Using VASP 6.6.1 at the PBE level, we calculated the ionisation energy and minimum direct gap of 11 films that contain tellurium. The table summarizes the results. Prior relaxation of the structures used PBEsol.

```
crystal,crystal structure,film,ionisation energy (eV),minimum direct gap (eV)
TlMo3Te3(0001),P6_3/m,9.1 Å,4.5,0.166
Ge2SnTe3(010),Cm,8.5 Å,4.5,0.538
Pb3Te2Se(10-10),P-3m1,15.5 Å,4.5,0.564
SnPb4TeSe4(11-20),R3m,4.3 Å,4.6,1.323
GePb4Te4Se(11-20),R3m,4.4 Å,4.6,0.988
CdPbTe2(11-20),R-3m,8.8 Å,4.7,1.052
Cd2Pb3Te5(100),C2/m,19.2 Å,4.8,0.735
ZnTe(110),zinc blende,8.6 Å,5.1,1.902
CdTe(110),zinc blende,18.4 Å,5.2,1.175
Cd2TeSe(11-20),R3m,11.1 Å,5.4,1.226
Cd5TeSeS3(11-20),R3m,8.5 Å,5.6,1.447
```

ZnTe(110) has the largest minimum direct gap in the table at 1.902 eV, while TlMo3Te3(0001) has the smallest at 0.166 eV. Crystals with a higher ionisation energy tend to have a larger minimum direct gap as well. The trend does not hold for Cd2Pb3Te5(100) and SnPb4TeSe4(11-20). Although the ionisation energy of Cd2Pb3Te5(100) is higher (4.8 eV versus 4.6 eV), its minimum direct gap, 0.735 eV, is smaller than that of SnPb4TeSe4(11-20), 1.323 eV. Likewise, Cd2TeSe(11-20) combines a higher ionisation energy than ZnTe(110) (5.4 eV vs. 5.1 eV) with a smaller minimum direct gap (1.226 eV vs. 1.902 eV).